Below are the outward shift of the neighbours, maximum shift of a host atom and defect formation energy of 7 point defects in crystals that contain platinum. They were calculated with UPET, using PET-OMat-S.

```
crystal    crystal structure                                                                                defect  mean outward shift of neighbours (Å)  max. shift of a host atom (Å)  defect formation energy (eV)
Al6Pt6W                   Cm                                            Al vacancy (site 1 of 4), cell of 25 atoms                                -0.073                            0.1                         1.837
Sc2Pt3Si2               Pbam                                            Pt vacancy (4-fold site), cell of 27 atoms                                -0.102                            0.1                         2.667
Cu5Pt                   Cmmm                                                          Pt vacancy, cell of 35 atoms                                -0.054                            0.1                         1.668
PtRu5                  P-6m2  Ru vacancy (site 3 of 3), +1.5% biaxial strain in the (0001) plane, cell of 23 atoms                                -0.026                            0.1                         3.036
Pt2Mo                   Immm                                                          Mo vacancy, cell of 26 atoms                                -0.002                            0.0                         1.268
PtIr                    R-3m                                                   Pt-on-Ir antisite, cell of 32 atoms                                 0.024                            0.0                        -0.280
Co2NiPt                 Pmmm                                                   Ni-on-Co antisite, cell of 32 atoms                                 0.008                            0.0                        -0.012
```

At 3.036 eV, the Ru vacancy in PtRu5 showed the highest defect formation energy of the table. The Pt-on-Ir antisite in PtIr showed the lowest defect formation energy, at -0.280 eV. As a tendency, the defect formation energy was higher for crystals with a larger maximum shift of a host atom. The defects were neutral, and their energies were for atoms exchanged with the pure elements.